## Elastic constant C44, formation energy and elastic constant C11 for a set of crystals that contain nickel

Using VASP 6.6.1 and PBEsol, we calculated the elastic constant C44, formation energy and elastic constant C11 of 6 crystals that contain nickel, and the table that follows lists them for each crystal.

```
crystal,structure,C44 (GPa),formation energy (eV/atom),C11 (GPa)
Ni3Pb,Cu3Au type,87.1,0.1003,242
NaNi2,cubic Laves,60.8,0.3137,163
Co2NiSn,P4/mmm,119.2,-0.0054,273
ZnNi2Pb,Heusler,30.0,0.0682,144
YFeNiSi2,I-4m2,112.9,-0.8408,258
Ni3O4,Fd-3m,66.3,-0.8928,290
```

As for the formation energy, the two ends of the range are marked by NaNi2 with 0.3137 eV/atom and by Ni3O4 with -0.8928 eV/atom. If you plot the elastic constant C11 against the formation energy, most points follow a falling trend, so a higher formation energy usually means a lower elastic constant C11. Contrary to this tendency, Ni3Pb has a higher formation energy than ZnNi2Pb (0.1003 eV/atom against 0.0682 eV/atom), while its elastic constant C11 is higher (242 GPa against 144 GPa).